**Computed minimum direct gaps of crystals that contain sulfur**

The table below lists the minimum direct gaps of 9 crystals that contain sulfur, calculated with PBE in PySCF 2.15.1. Before these calculations, the structures had been relaxed with PBEsol. I added the mean atomic mass for comparison. It comes from the formula, not from the calculations.

```
crystal      structure  mean atomic mass (u)  minimum direct gap (eV)
Pb2SeS            R-3m                 131.4                    0.287
SnSeS               Cm                  76.6                    0.472
LiS           P6_3/mmc                  19.5                    1.044
NaS           P6_3/mmc                  27.5                    1.242
KS            P6_3/mmc                  35.6                    1.569
BaS          rock salt                  84.7                    2.316
KLiZnS2          I-4m2                  35.1                    2.642
Rb2S      antifluorite                  67.7                    2.656
K5PS4Cl2          Amm2                  35.5                    2.755
```

Of all the crystals here, K5PS4Cl2 has the largest minimum direct gap (2.755 eV), while Pb2SeS has the smallest (0.287 eV). Comparing the minimum direct gap with the mean atomic mass, there is no clear relation between them for this set of crystals. On average, the minimum direct gap is 2.322 eV for the 3 crystals that contain potassium and 1.336 eV for the remaining ones.